Table of volume per atom, minimum direct gap and maximum zone-centre phonon frequency without LO shift for crystals of space group F-43m

I calculated the volume per atom, minimum direct gap and maximum zone-centre phonon frequency without LO shift of 11 crystals of space group F-43m with PBEsol in Quantum ESPRESSO, and the table below lists the results. The mean atomic mass is not a result of the calculations. It follows from the formula. Some of these crystals exist only on paper, and nothing in these calculations tells me whether they can be made.

| crystal | volume per atom (Å³) | minimum direct gap (eV) | max. phonon at Γ, no LO shift (cm⁻¹) | mean atomic mass (u) |
|---|---|---|---|---|
| TiSi5N8 | 8.74 | 3.185 | 983 | 21.5 |
| BaCdFeH6 | 10.53 | 1.522 | 1703 | 34.6 |
| Mg4SiPbO8 | 10.78 | 1.794 | 738 | 32.9 |
| LiTiAlPd | 14.11 | 1.258 | 444 | 47.1 |
| LiHfAlPd | 15.42 | 1.353 | 418 | 79.7 |
| LiZrAlPd | 15.60 | 1.059 | 411 | 57.9 |
| CsLiNiF6 | 16.39 | 1.790 | 634 | 34.7 |
| CsKNiF6 | 17.37 | 1.828 | 632 | 38.3 |
| SrTiGaIr | 17.52 | 0.782 | 215 | 99.4 |
| CsRbNiF6 | 18.05 | 1.846 | 630 | 43.5 |
| ZnSO4 | 19.77 | 4.508 | 1154 | 26.9 |

Crystals with a higher mean atomic mass mostly have a lower maximum zone-centre phonon frequency without LO shift, though not in every case. I note BaCdFeH6 as an exception. Against TiSi5N8, it has the higher mean atomic mass (34.6 u against 21.5 u), while its maximum zone-centre phonon frequency without LO shift is higher (1703 cm⁻¹ against 983 cm⁻¹).